For 10 crystals of space group C2/m I calculated the Poisson's ratio, band gap, transverse speed of sound and bulk modulus with PBE, using VASP, and the following table sets out the results.

<table>
<tr><th>crystal</th><th>Poisson's ratio</th><th>band gap (eV)</th><th>transverse speed of sound (km/s)</th><th>bulk modulus (GPa)</th></tr>
<tr><td>LiPbIO</td><td>0.30</td><td>2.4</td><td>1.197</td><td>17.1</td></tr>
<tr><td>Mg4ZnO5</td><td>0.22</td><td>3.3</td><td>5.011</td><td>154.4</td></tr>
<tr><td>Hf2In2O7</td><td>0.39</td><td>2.6</td><td>1.945</td><td>108.5</td></tr>
<tr><td>Rb4PdPtC4</td><td>0.31</td><td>1.3</td><td>1.868</td><td>33.2</td></tr>
<tr><td>Mg4ZnSe5</td><td>0.24</td><td>1.0</td><td>2.963</td><td>62.6</td></tr>
<tr><td>MnCdO2</td><td>0.36</td><td>0.0</td><td>2.470</td><td>136.2</td></tr>
<tr><td>Si</td><td>0.23</td><td>0.3</td><td>4.966</td><td>81.1</td></tr>
<tr><td>ScAlCu2O4</td><td>0.33</td><td>1.9</td><td>3.509</td><td>146.6</td></tr>
<tr><td>Mg4ZnS5</td><td>0.24</td><td>1.9</td><td>4.015</td><td>76.6</td></tr>
<tr><td>Mg3SbAs</td><td>0.32</td><td>0.4</td><td>2.250</td><td>45.7</td></tr>
</table>

The bulk modulus ranges from 17.1 GPa for LiPbIO up to 154.4 GPa for Mg4ZnO5. Where the transverse speed of sound is higher, the bulk modulus is mostly higher as well. Compare Mg4ZnSe5 and Hf2In2O7. The transverse speed of sound is 2.963 km/s for Mg4ZnSe5 and 1.945 km/s for Hf2In2O7, the bulk modulus 62.6 GPa and 108.5 GPa. Here the crystal with the higher transverse speed of sound has the lower bulk modulus, contrary to the trend. Splitting the table into the 5 crystals that contain oxygen and the rest, I find mean values of bulk modulus of 112.6 GPa and 59.8 GPa. With 5.011 km/s and 4.966 km/s, Mg4ZnO5 and Si are almost equal in transverse speed of sound. Their bulk modulus, however, is 154.4 GPa and 81.1 GPa. Down the group, the bulk modulus goes down without a break: Mg4ZnO5 154.4 GPa, Mg4ZnS5 76.6 GPa, Mg4ZnSe5 62.6 GPa.